# Crystals of four elements: effective hole mass, effective electron mass and band gap

The table lists the effective hole mass, effective electron mass and band gap of 8 crystals of four elements, calculated with RPBE+D3 in VASP. The crystal structures were relaxed beforehand with PBEsol. Measured band gaps are usually larger than those from RPBE+D3. These calculations say nothing about whether each crystal can be made. Some of them have never been more than hypothetical.

```
crystal              hole mass (mₑ)  electron mass (mₑ)  band gap (eV)
MgZnSn2O6 (R3)                 2.06                0.25           2.12
Sr2Ca2GeSn (Pmn2_1)            0.37                0.21           0.36
Mg2SiGeN4 (Pc)                 1.71                0.31           3.53
Sr4Ca4Ge3Sn (Pm)               0.40                0.21           0.41
Na2Zn2SeC (P4mm)               0.81                0.13           0.66
Al2Ga4SbAs5 (Pm)               0.12                0.04           0.32
Sr4Ca4GeSn3 (Pm)               0.37                0.21           0.32
Al2Ga4SbP5 (Pm)                0.28                0.14           0.67
```

The largest effective electron mass in the table belongs to Mg2SiGeN4 (0.31 mₑ), the smallest to Al2Ga4SbAs5 (0.04 mₑ). The effective hole mass mostly follows the effective electron mass. A crystal whose effective electron mass is larger usually also has a larger effective hole mass. The tendency does not hold for Sr2Ca2GeSn and Na2Zn2SeC. With an effective electron mass of 0.21 mₑ against 0.13 mₑ, Sr2Ca2GeSn still has an effective hole mass of 0.37 mₑ, which is smaller than the 0.81 mₑ of Na2Zn2SeC. Averaged over the 4 crystals that contain germanium, the effective electron mass is 0.23 mₑ. For the rest it is 0.14 mₑ.